## Net spin moment per atom and work function of films with (100) faces

Below you find the net spin moment per atom and work function of 8 films with (100) faces. None of these values were measured. They were calculated with LDA in Quantum ESPRESSO. The crystal structures were relaxed before these calculations. This was done with another method, PBEsol.

```
crystal          crystal structure                    film  net moment per atom (μB)  work function (eV)
MgMnGe(100)                      –  8 Å, Mg at the surface                       0.7                4.45
MgMn2InGe2(100)                  –  8 Å, In at the surface                       0.8                4.71
Co2Ru(100)                    C2/m                   9.0 Å                       0.9                4.88
AlCo2Ni(100)                I4/mmm                   7.0 Å                       0.7                4.92
AlCo2Pt(100)                I4/mmm                   9.1 Å                       0.7                5.02
FeNi4(100)                       –  7 Å, Ni at the surface                       1.1                5.19
FeNi3Pt(100)                     –  7 Å, Pt at the surface                       1.0                5.63
MgFeF4(100)                   Cmmm                  13.3 Å                       0.7                5.76
```

Does the net spin moment per atom depend on the work function here? The table gives no clear sign of it. The work function hardly differs between Co2Ru(100) (4.88 eV) and AlCo2Ni(100) (4.92 eV). The net spin moment per atom differs clearly: 0.9 μB for Co2Ru(100), 0.7 μB for AlCo2Ni(100). The table contains 3 crystals that contain iron. For these, the mean net spin moment per atom comes to 0.9 μB. For all others it comes to 0.8 μB.